Results for crystals of four elements: band gaps

We calculated the band gaps of 13 crystals of four elements with r2SCAN, running GPAW, and the values are set out in the table below. Relaxation of the crystal structures had been carried out earlier, with PBEsol. No calculation was needed for the mean atomic mass, which was obtained from the formula of each crystal.

| crystal | band gap (eV) | mean atomic mass (u) |
|---|---|---|
| Ta2NbWO8 (P-1) | 0.000 | 63.89 |
| CoNi2Cu2Rh (Pmm2) | 0.000 | 67.72 |
| InBAsN (P3m1) | 0.000 | 53.64 |
| CdSn2Te2Se (P3m1) | 0.000 | 114.00 |
| W2MoSi5Ge (Cm) | 0.000 | 75.19 |
| Sr2Cu2SiGe (Pmm2) | 0.000 | 67.17 |
| Zn2CdSnO4 (Pm) | 0.591 | 53.23 |
| CsKGe2Cl6 (P4/mmm) | 0.730 | 53.00 |
| SrCaTi2O6 (I-42m) | 2.657 | 31.94 |
| ZrSnPb2O6 (P4mm) | 2.797 | 72.03 |
| MgGa4CdO8 (F-43m) | 2.891 | 38.83 |
| Sr2HfGeO6 (Fm-3m) | 5.296 | 52.24 |
| LiH2ClO (Cmcm) | 6.365 | 12.08 |

The crystals Zn2CdSnO4 and Sr2HfGeO6 had nearly the same mean atomic mass, 53.23 u and 52.24 u, but clearly different values of the band gap: 0.591 eV and 5.296 eV. Where the mean atomic mass was higher, the band gap was mostly smaller.

One exception was ZrSnPb2O6: its mean atomic mass was higher than that of InBAsN (72.03 u against 53.64 u), yet its band gap, 2.797 eV, was larger than the 0.000 eV of InBAsN. Crystals that contain oxygen, of which there were 7, had a mean band gap of 2.942 eV, compared with 0.122 eV for all others.